Calculations with r2SCAN, carried out in VASP 6.6.1, provide the substitution energy, distance to the site's neighbours and density of states near the Fermi level of the 8 indium-doped crystals listed below.

\begin{tabular}{lrrrrr}
\hline
crystal & crystal structure & defect & substitution energy (eV) & mean distance to neighbours (Å) & DOS within 0.4 eV of the Fermi level (states/eV per atom) \\
\hline
NiSi2 & fluorite & In-doped, cell of 24 atoms & 0.911 & 2.462 & 0.246 \\
Cr3Si & Pm-3n & In-doped, cell of 32 atoms & 3.487 & 2.617 & 0.668 \\
Si3Ge3SnC & Pmm2 & In-doped, cell of 32 atoms & -0.193 & 2.622 & 0.128 \\
Al7CuRu8 & I4/mmm & In-doped, cell of 32 atoms & 2.107 & 2.659 & 0.806 \\
TaSn3Se8 & – & In-doped, sheet, cell of 24 atoms & -0.510 & 2.777 & 0.164 \\
Al3Ru2 & I4/mmm & In-doped, cell of 45 atoms & 2.008 & 2.826 & 0.288 \\
Al6CuPt & P4/mmm & In-doped, cell of 32 atoms & 0.760 & 2.923 & 0.339 \\
Ti2AlN & P6\_3/mmc & In-doped, cell of 32 atoms & 0.443 & 2.933 & 0.432 \\
\hline
\end{tabular}

In general, crystals with a higher density of states near the Fermi level also have a higher substitution energy, although the relation is not strict. This does not hold for In-doped Ti2AlN and In-doped NiSi2. The density of states near the Fermi level is 0.432 states/eV per atom for In-doped Ti2AlN and 0.246 states/eV per atom for In-doped NiSi2, whereas the substitution energy is 0.443 eV for In-doped Ti2AlN and 0.911 eV for In-doped NiSi2, so that the substitution energy of In-doped Ti2AlN is lower. At 0.806 states/eV per atom, the density of states near the Fermi level of In-doped Al7CuRu8 is the highest in this set. That of In-doped Si3Ge3SnC, at 0.128 states/eV per atom, is the lowest.